### Table of band gap and volume per atom for crystals that contain boron

Here I have collected band gap and volume per atom for 8 crystals that contain boron. All values were calculated with HSE06, using the unnamed plane-wave code.

| crystal | band gap (eV) | volume per atom (Å³) |
|---|---|---|
| VB2 (P6/mmm) | 0.00 | 7.619 |
| VWB4 (Pmmm) | 0.00 | 8.178 |
| WB2 (P6/mmm) | 0.00 | 8.677 |
| NiPdB (P4/nbm) | 0.00 | 10.213 |
| B2AsP (P-4m2) | 1.79 | 12.538 |
| AgBS2 (I-42d) | 3.01 | 16.117 |
| CuBSe2 (I-42d) | 2.38 | 16.973 |
| GaAg2BSe3S (P1) | 2.11 | 21.221 |

GaAg2BSe3S has the largest volume per atom here, at 21.221 Å³, and VB2 the smallest, at 7.619 Å³. Broadly, a larger volume per atom comes with a larger band gap in this table, although the pattern is not strict. Compare GaAg2BSe3S and AgBS2: volume per atom 21.221 Å³ and 16.117 Å³, band gap 2.11 eV and 3.01 eV. Here the crystal with the larger volume per atom has the smaller band gap, against the trend.